# Films with (100) faces: work function and surface energy

PBE calculations performed in Quantum ESPRESSO provide the work function and surface energy of the 13 films with (100) faces collected here.

```
crystal          crystal structure    film  work function (eV)  surface energy (J/m²)
ZrTa5C6(100)                  C2/m   9.6 Å                4.07                    3.4
Sc5AlN6(100)                  C2/m   4.7 Å                3.20                    2.9
Ti2PdPtSi2(100)             Pmn2_1   7.6 Å                4.49                    2.2
WMoN2(100)                    Imm2   4.3 Å                4.24                    2.0
AlCoAg(100)                   I4mm   7.3 Å                4.05                    1.8
PdPt(100)                     C2/m  13.7 Å                5.51                    1.5
TiGaSb(100)                   Fdd2   6.7 Å                4.13                    1.1
HfWO4(100)                    Cmmm  10.2 Å                4.71                    1.0
LaAl4(100)                  I4/mmm   8.7 Å                3.82                    0.9
KMnP(100)                   P4/nmm   9.5 Å                2.86                    0.6
Al3In(100)                  I4/mmm   4.2 Å                4.29                    0.6
In2Au(100)                  P4/nmm   8.9 Å                4.15                    0.5
Sn(100)                   I4_1/amd   5.9 Å                3.86                    0.3
```

Work function and surface energy do not appear to be related in any clear way here. With 5.51 eV, PdPt(100) has the largest work function of all entries, whereas the work function of KMnP(100), 2.86 eV, is the smallest.